The table below lists the minimum direct gap and Young's modulus of 12 crystals that contain iodine, calculated with PBE+D3(BJ) in VASP.

| crystal | structure | minimum direct gap (eV) | Young's modulus (GPa) |
|---|---|---|---|
| Be2PI | P3m1 | 2.830 | 64 |
| LaIO | P4/nmm | 3.196 | 57 |
| Zn2IN | P3m1 | 0.220 | 40 |
| LaYGeI2 | R3m | 0.409 | 39 |
| Sc2Te2ICl | P3m1 | 1.350 | 38 |
| Mg2PI | R3m | 1.151 | 28 |
| CdHgI4 | C2/m | 1.218 | 19 |
| ZnCdI2Br2 | Pmm2 | 2.049 | 18 |
| SnPb3I8 | P2/m | 1.996 | 17 |
| Ag4I3Cl | P3m1 | 1.102 | 16 |
| GaSbI3Cl3 | P3 | 1.813 | 15 |
| HgICl | P-4m2 | 0.741 | 7 |

Of the crystals listed, LaIO has the largest minimum direct gap, at 3.196 eV, while Zn2IN has the smallest, at 0.220 eV. I see no clear relation between the minimum direct gap and the Young's modulus in this table.